Using Quantum ESPRESSO, I obtained the lattice thermal conductivity at 300 K and basal-plane phonon-limited electron mobility at 300 K of 11 crystals that contain zinc at the PBEsol level. These calculated values are listed in the table. For the mobility, the bands were fitted to HSE06 in VASP, and the electron–phonon couplings come from a GGA in Quantum ESPRESSO.

```
crystal           lattice thermal conductivity at 300 K (W/(m K))  basal-plane phonon-limited electron mobility at 300 K (cm²/(V s))
ZnCdSe2 (P-4m2)                                              6.90                                                                754
MgZnO2 (R-3m)                                               10.43                                                                220
Zn2TeS (P-4m2)                                              12.24                                                                502
CdZnS2 (P-4m2)                                              13.91                                                                405
ZnSe (wurtzite)                                             17.15                                                                765
Mg2ZnO3 (I4/mmm)                                            17.88                                                                270
Mg3ZnO4 (P4/mmm)                                            18.78                                                                252
MgZn2O3 (I-4m2)                                             30.75                                                                210
MgZn2O3 (P3m1)                                              34.31                                                                208
MgZnO2 (P3m1)                                               40.20                                                                206
MgZnO2 (R3m)                                                40.77                                                                197
```

I observe a general tendency for the basal-plane phonon-limited electron mobility at 300 K to be lower in crystals whose lattice thermal conductivity at 300 K is higher, with some exceptions. The trend breaks down for ZnSe relative to MgZnO2 (R-3m). Its lattice thermal conductivity at 300 K is higher, at 17.15 W/(m K) against 10.43 W/(m K), but its basal-plane phonon-limited electron mobility at 300 K is higher, at 765 cm²/(V s) against 220 cm²/(V s). Averaged over the 7 crystals that contain oxygen, the basal-plane phonon-limited electron mobility at 300 K is 223 cm²/(V s). For the other crystals the mean is 606 cm²/(V s).